## Calculated density of states near the Fermi level and Fermi velocity of crystals of space group P4/mmm

This table gives calculated values, not measured ones: the density of states near the Fermi level and Fermi velocity of 15 crystals of space group P4/mmm, obtained with PBEsol in CP2K 2026.2. All calculations use structures relaxed beforehand with r2SCAN.

| crystal | DOS within 0.2 eV of the Fermi level (states/eV per atom) | mean Fermi velocity (×10⁵ m/s) |
|---|---|---|
| AlGaCo2 | 0.608 | 2.4 |
| AlCuRh2 | 0.999 | 2.8 |
| Ti2TaBi | 0.851 | 3.1 |
| TiAl2Co | 0.751 | 3.1 |
| Sc2ZnGa | 0.695 | 3.4 |
| TiAl2Pt | 0.370 | 3.7 |
| ZrHfSi2 | 0.247 | 3.8 |
| Al2NiRh | 0.423 | 4.5 |
| AlGaRu2 | 0.814 | 4.6 |
| AlNi2Cu | 0.248 | 4.6 |
| Al3Mo | 0.549 | 5.6 |
| Al3Co | 0.448 | 5.8 |
| AlCuPd2 | 0.181 | 7.2 |
| Al3Pt | 0.326 | 8.4 |
| MgZn2Cu | 0.221 | 11.9 |

Where the density of states near the Fermi level is higher, the Fermi velocity is mostly lower. The tendency does not hold between Al3Co and ZrHfSi2: the density of states near the Fermi level is 0.448 states/eV per atom for Al3Co and 0.247 states/eV per atom for ZrHfSi2, but the Fermi velocity is 5.8 ×10⁵ m/s for Al3Co and 3.8 ×10⁵ m/s for ZrHfSi2, so Al3Co has the higher Fermi velocity. A further exception is AlGaRu2. Compared with TiAl2Pt, it shows a higher density of states near the Fermi level (0.814 states/eV per atom versus 0.370 states/eV per atom) but a Fermi velocity that is higher (4.6 ×10⁵ m/s versus 3.7 ×10⁵ m/s). For the 4 crystals that contain copper, the mean Fermi velocity comes to 6.6 ×10⁵ m/s. The remaining crystals average 4.4 ×10⁵ m/s.